Calculated gap between filled and empty levels, change in volume per atom, distance to the site's neighbours and maximum atomic spin moment for cerium-doped crystals

VASP 6.6.1 was used with PBEsol for all entries. The table holds gap between filled and empty levels, change in volume per atom, distance to the site's neighbours and maximum atomic spin moment. It covers 6 cerium-doped crystals.

```json
[
  {"crystal": "Al3InO6", "crystal structure": "R3", "defect": "Ce-doped, cell of 40 atoms", "gap between filled and empty levels (eV)": 0.000, "change in volume (%)": 6.039, "mean distance to neighbours (Å)": 2.249, "max. spin moment of an atom (μB)": 0.732},
  {"crystal": "Sc2AlInO6", "crystal structure": "R3", "defect": "Ce-doped, cell of 40 atoms", "gap between filled and empty levels (eV)": 0.000, "change in volume (%)": 2.833, "mean distance to neighbours (Å)": 2.304, "max. spin moment of an atom (μB)": 0.786},
  {"crystal": "Al2O3", "crystal structure": "R-3c", "defect": "Ce-doped, cell of 40 atoms", "gap between filled and empty levels (eV)": 0.211, "change in volume (%)": 4.728, "mean distance to neighbours (Å)": 2.305, "max. spin moment of an atom (μB)": 0.937},
  {"crystal": "Al3GaO6", "crystal structure": "R3", "defect": "Ce-doped, cell of 40 atoms", "gap between filled and empty levels (eV)": 0.000, "change in volume (%)": 4.288, "mean distance to neighbours (Å)": 2.317, "max. spin moment of an atom (μB)": 0.880},
  {"crystal": "Sc2AlGaO6", "crystal structure": "R3", "defect": "Ce-doped, cell of 40 atoms", "gap between filled and empty levels (eV)": 0.172, "change in volume (%)": 2.326, "mean distance to neighbours (Å)": 2.338, "max. spin moment of an atom (μB)": 0.861},
  {"crystal": "La2Zr2O7", "crystal structure": "Fd-3m", "defect": "Ce-doped, cell of 44 atoms", "gap between filled and empty levels (eV)": 0.182, "change in volume (%)": -0.293, "mean distance to neighbours (Å)": 2.517, "max. spin moment of an atom (μB)": 0.916}
]
```

The top value of the change in volume per atom belongs to Ce-doped Al3InO6: 6.039 %. The bottom value belongs to Ce-doped La2Zr2O7: -0.293 %. The distance to the site's neighbours tends to go against the change in volume per atom. Crystals whose change in volume per atom is larger mostly have a distance to the site's neighbours that is smaller. An exception is Ce-doped Al2O3 compared with Ce-doped Sc2AlInO6. Its change in volume per atom is larger: 4.728 % versus 2.833 %. Its distance to the site's neighbours is larger: 2.305 Å versus 2.304 Å.